Formation energy and density of states at the Fermi level in crystals that contain rhodium

We calculated the formation energy and density of states at the Fermi level of 6 crystals that contain rhodium. The method was PBEsol. The program was VASP. The results are collected in the table below. The mean atomic mass is not a calculated result. It follows directly from the chemical formula.

```
crystal       structure  formation energy (eV/atom)  mean atomic mass (u)  DOS at the Fermi level (states/eV per atom)
AlRh            WC type                     -0.7827                  64.9                                        0.715
Mg2Ni4RhRuC2     I4/mmm                     -0.1859                  51.1                                        0.595
Mg2MnNi4RhC2     I4/mmm                     -0.1691                  46.5                                        0.589
Mg2FeNi4RhC2     I4/mmm                     -0.1775                  46.6                                        0.596
CuRh            WC type                      0.1116                  83.2                                        1.289
CoRhRu             P3m1                      0.1183                  87.6                                        1.284
```

Now compare the density of states at the Fermi level with the mean atomic mass. Crystals with a higher density of states at the Fermi level mostly have a higher mean atomic mass as well. This is a tendency, not a strict rule. Take Mg2FeNi4RhC2 and Mg2Ni4RhRuC2 as a counterexample. Their density of states at the Fermi level values are 0.596 states/eV per atom and 0.595 states/eV per atom. Their mean atomic mass values are 46.6 u and 51.1 u. So Mg2FeNi4RhC2 has the higher density of states at the Fermi level, but its mean atomic mass is lower. The density of states at the Fermi level is highest for CuRh. Its value is 1.289 states/eV per atom. The density of states at the Fermi level is lowest for Mg2MnNi4RhC2. Its value is 0.589 states/eV per atom.